Consider the 9 point defects in crystals that contain oxygen in the table below, whose distance to the site's neighbours, change in volume per atom, maximum atomic spin moment and substitution energy have been obtained from HSE06 calculations run in VASP 6.6.1.

```
crystal  crystal structure                      defect  mean distance to neighbours (Å)  change in volume (%)  max. spin moment of an atom (μB)  substitution energy (eV)
Al2O3                 R-3c  Cu-doped, cell of 40 atoms                           1.9663                  0.69                              1.03                      7.47
HfO2              P4_2/nmc  Rh-doped, cell of 24 atoms                           1.9749                  0.84                              0.73                      9.90
TaInO4                P2/c  Zn-doped, cell of 24 atoms                           2.1286                 -1.30                              0.18                      3.49
MgO              rock salt  Ga-doped, cell of 32 atoms                           2.1919                  2.09                              0.43                      5.08
Li3PO4              Pmn2_1  Br-doped, cell of 32 atoms                           2.2598                  8.35                              0.28                      6.70
InAgO2                R-3m  Hg-doped, cell of 28 atoms                           2.3469                  1.20                              0.07                      5.21
SiO2                P6_322  Br-doped, cell of 36 atoms                           2.4382                  2.11                              0.19                      5.96
Zr3GeO8              I-42m   P-doped, cell of 24 atoms                           2.5310                  9.09                              0.33                      8.01
La2O3                P-3m1  Si-doped, cell of 30 atoms                           2.9637                  4.82                              0.49                      8.66
```

There is a general tendency for the change in volume per atom to be larger in crystals whose distance to the site's neighbours is larger, even if not every pair follows it. A case that runs against it is Br-doped SiO2, whose distance to the site's neighbours of 2.4382 Å exceeds the 2.2598 Å of Br-doped Li3PO4, while its change in volume per atom of 2.11 % is smaller than the value for Br-doped Li3PO4, 8.35 %. The distance to the site's neighbours ranges from 1.9663 Å for Cu-doped Al2O3 up to 2.9637 Å for Si-doped La2O3.